The table lists the distance to the site's neighbours and substitution energy of 9 germanium-doped crystals, calculated with r2SCAN in VASP.

| crystal | crystal structure | defect | mean distance to neighbours (Å) | substitution energy (eV) |
|---|---|---|---|---|
| Ba3SnO | Pm-3m | Ge-doped, cell of 35 atoms | 3.8241 | 0.7 |
| GaIn3Br3 | Pm-3m | Ge-doped, cell of 28 atoms | 2.9519 | −0.2 |
| TiAl6Mo | P4/mmm | Ge-doped, cell of 32 atoms | 2.7771 | 0.2 |
| AlGa3Sb4 | P3m1 | Ge-doped, cell of 32 atoms | 2.4733 | 0.6 |
| Si | R-3 | Ge-doped, cell of 32 atoms | 2.4309 | 0.2 |
| Sc3AlN4 | Cmmm | Ge-doped, cell of 32 atoms | 2.4243 | 8.0 |
| HfPN3 | Amm2 | Ge-doped, cell of 30 atoms | 1.8735 | 2.1 |
| ScAlN2 | Cm | Ge-doped, cell of 36 atoms | 1.8498 | 3.9 |
| TiO2 | Fd-3m | Ge-doped, cell of 24 atoms | 1.7382 | 4.4 |

A higher substitution energy usually goes with a smaller distance to the site's neighbours in this set. One exception is Ge-doped Ba3SnO compared with Ge-doped Si. Its substitution energy is higher (0.7 eV against 0.2 eV), while its distance to the site's neighbours is larger (3.8241 Å against 2.4309 Å).

The distance to the site's neighbours ranges from 1.7382 Å for Ge-doped TiO2 up to 3.8241 Å for Ge-doped Ba3SnO. Averaged over the 3 crystals that contain nitrogen, the distance to the site's neighbours is 2.0492 Å. The other crystals average 2.6993 Å.